The following table holds 11 point defects in crystals that contain manganese together with their maximum atomic spin moment and density of states near the Fermi level, all calculated by me with PBE in VASP. All structures were first relaxed with PBEsol, and I used them as they were.

\begin{tabular}{lrrrr}
\hline
crystal & crystal structure & defect & max. spin moment of an atom (μB) & DOS within 0.4 eV of the Fermi level (states/eV per atom) \\
\hline
LiMnPd2 & Heusler & Li vacancy, cell of 31 atoms & 3.83 & 0.33 \\
MnInO3 & P6\_3/mmc & O vacancy (4-fold site), cell of 29 atoms & 3.79 & 0.18 \\
MnTe & NiAs type & Te interstitial, cell of 37 atoms & 3.76 & 0.55 \\
Mn3AlIr4 & Im-3m & Ge-doped, cell of 32 atoms & 3.45 & 0.56 \\
MnTe2 & Pa-3 & Bi-doped, cell of 24 atoms & 3.31 & 0.79 \\
MnAlNi2 & Heusler & 25\% Cr & 3.21 & 0.78 \\
MnBe2Co & Heusler & Ru-doped, cell of 32 atoms & 2.72 & 0.46 \\
MnFe2Co & P4mm & 25\% Ti & 2.57 & 0.80 \\
VMnCS & P3m1 & 12.5\% N & 2.19 & 0.71 \\
Mn3Sn & P6\_3/mmc & Sb-doped, cell of 24 atoms & 1.68 & 0.98 \\
TaMn2 & P6\_3/mmc & Mg-doped, cell of 36 atoms & 0.87 & 1.29 \\
\hline
\end{tabular}

In this table Mg-doped TaMn2 has the highest density of states near the Fermi level, 1.29 states/eV per atom, and the O vacancy in MnInO3 the lowest, 0.18 states/eV per atom. Crystals with a higher density of states near the Fermi level mostly have a smaller maximum atomic spin moment. Not every pair follows this. For Ge-doped Mn3AlIr4 the density of states near the Fermi level is 0.56 states/eV per atom and for Ru-doped MnBe2Co it is 0.46 states/eV per atom, so Ge-doped Mn3AlIr4 has the higher density of states near the Fermi level, yet the maximum atomic spin moment of Ge-doped Mn3AlIr4, 3.45 μB, is larger than that of Ru-doped MnBe2Co, 2.72 μB.